### The Poisson's ratio and density of crystals of space group R3m

The values in the table below are the Poisson's ratio and density of 14 crystals of space group R3m, calculated with SevenNet-l3i5+D3(BJ) using SevenNet.

| crystal | Poisson's ratio | density (g/cm³) |
|---|---|---|
| Sb2Te2S | 0.3474 | 6.284 |
| KYI2F2 | 0.3268 | 4.262 |
| InSbTeSe2 | 0.3730 | 6.427 |
| AlIn3Sb2P2 | 0.3378 | 4.946 |
| ScZnTlO4 | 0.3611 | 6.682 |
| In2SeS | 0.3284 | 4.992 |
| Zr2BrN2Cl | 0.3033 | 5.000 |
| ZnInTlO4 | 0.3754 | 7.628 |
| Zn2PI | 0.3389 | 4.850 |
| CSO | 0.0730 | 1.581 |
| Al3In2P5 | 0.2917 | 3.497 |
| TiSi4C5 | 0.3570 | 3.405 |
| Li2AlGaGe2 | 0.3090 | 4.043 |
| GaInSe2 | 0.3124 | 5.284 |

The density follows the Poisson's ratio fairly well, in the sense that crystals whose Poisson's ratio is higher mostly have a higher density too. Not every pair fits, though. TiSi4C5 has a Poisson's ratio of 0.3570 and Zr2BrN2Cl one of 0.3033, so TiSi4C5 is the one with the higher Poisson's ratio, and still its density of 3.405 g/cm³ is lower than the 5.000 g/cm³ of Zr2BrN2Cl. The same happens with Zn2PI and GaInSe2. At 0.3389, Zn2PI has a higher Poisson's ratio than GaInSe2 (0.3124), but its density (4.850 g/cm³) is still lower than that of GaInSe2 (5.284 g/cm³). The 3 crystals that contain sulfur have a mean Poisson's ratio of 0.2496, while the others average 0.3351. The Poisson's ratio ranges from 0.0730 for CSO up to 0.3754 for ZnInTlO4. With a Poisson's ratio of 0.3611, ScZnTlO4 is almost level with TiSi4C5 at 0.3570, but the density is 6.682 g/cm³ for ScZnTlO4 and 3.405 g/cm³ for TiSi4C5.